Computed distance to the site's neighbours and change in volume per atom for point defects in crystals that contain antimony

Using PBE in VASP, we computed the distance to the site's neighbours and change in volume per atom of 11 point defects in crystals that contain antimony. The table summarizes what came out.

```
crystal,crystal structure,defect,mean distance to neighbours (Å),change in volume (%)
GaSb,I-4m2,12.5% Sn,3.089,2.815
AlGa5Sb5As,Cm,6.67% Sn,2.815,1.843
CsSbS2,P2_1/c,6.25% Cl,3.239,1.737
Ga2In2SbAs3,Amm2,12.5% Pb,2.831,1.337
InAlSb2,R3m,14.3% Si,2.700,0.667
RuSbAs,Pmn2_1,"P-doped, −1% biaxial strain in the (010) plane, cell of 24 atoms",2.456,-0.405
Ga3In3SbAs5,Cm,"P-doped, cell of 36 atoms",2.508,-0.688
NiSb3,Im-3,12.5% Fe,2.542,-0.828
TaSbO5,Amm2,"V-doped, cell of 28 atoms",1.944,-1.807
LaCuSbO,P4/nmm,25% Ge,2.407,-4.391
TlSbPF,R3m,"Ge-doped, cell of 28 atoms",2.471,-4.740
```

The largest change in volume per atom in the table belongs to GaSb with 12.5% Sn, and the smallest change in volume per atom belongs to Ge-doped TlSbPF. In most rows, a larger distance to the site's neighbours is paired with a larger change in volume per atom. Treat this as a tendency, not a rule. NiSb3 with 12.5% Fe and P-doped RuSbAs go against this tendency. The distance to the site's neighbours of NiSb3 with 12.5% Fe (2.542 Å) is larger than that of P-doped RuSbAs (2.456 Å), yet its change in volume per atom (-0.828 %) is smaller than the change in volume per atom of P-doped RuSbAs (-0.405 %). Compare P-doped RuSbAs (distance to the site's neighbours 2.456 Å) with Ge-doped TlSbPF (distance to the site's neighbours 2.471 Å). The distance to the site's neighbours is nearly the same, yet the change in volume per atom is -0.405 % in one case and -4.740 % in the other.